Calculated values of shear modulus, density and minimum optical phonon frequency for crystals of four elements

I computed the shear modulus, density and minimum optical phonon frequency of 11 crystals of four elements at the SevenNet-0 level with SevenNet, and the table below summarizes the values.

\begin{tabular}{lrrrr}
\hline
crystal & structure & shear modulus (GPa) & density (g/cm³) & min. optical phonon at Γ (cm⁻¹) \\
\hline
Ti4MoCN4 & Imm2 & 119 & 6.0 & 88.6 \\
Hf2SiGeO8 & I-4 & 91 & 8.0 & 119.3 \\
MnFe2CoB2 & Cm & 91 & 7.7 & 130.9 \\
AlGaInN3 & I4mm & 72 & 6.2 & 87.9 \\
Nb4Cr4CN3 & Amm2 & 64 & 7.7 & 88.4 \\
Sr4RuSbO8 & C2/m & 42 & 5.6 & 61.7 \\
Al5NiCu2Rh2 & C2/m & 32 & 6.2 & 79.6 \\
Ga7As2P3N2 & Cm & 26 & 4.8 & 60.7 \\
Li2ZnSnS4 & I-4 & 17 & 3.1 & 94.0 \\
In6Sb2AsP3 & Cm & 14 & 5.0 & 45.6 \\
MgZnHg2Te4 & Pmm2 & 11 & 6.1 & 24.1 \\
\hline
\end{tabular}

There is a general tendency for the shear modulus to be higher when the minimum optical phonon frequency is higher. This does not hold for Li2ZnSnS4 and AlGaInN3. Although the minimum optical phonon frequency of Li2ZnSnS4 is higher (94.0 cm⁻¹ compared with 87.9 cm⁻¹), its shear modulus of 17 GPa is lower than the 72 GPa of AlGaInN3. Although their minimum optical phonon frequencies are almost equal, at 88.6 cm⁻¹ for Ti4MoCN4 and 87.9 cm⁻¹ for AlGaInN3, the shear modulus differs clearly: 119 GPa against 72 GPa. Ti4MoCN4 has the highest shear modulus in the table, at 119 GPa, while the lowest shear modulus, 11 GPa, belongs to MgZnHg2Te4.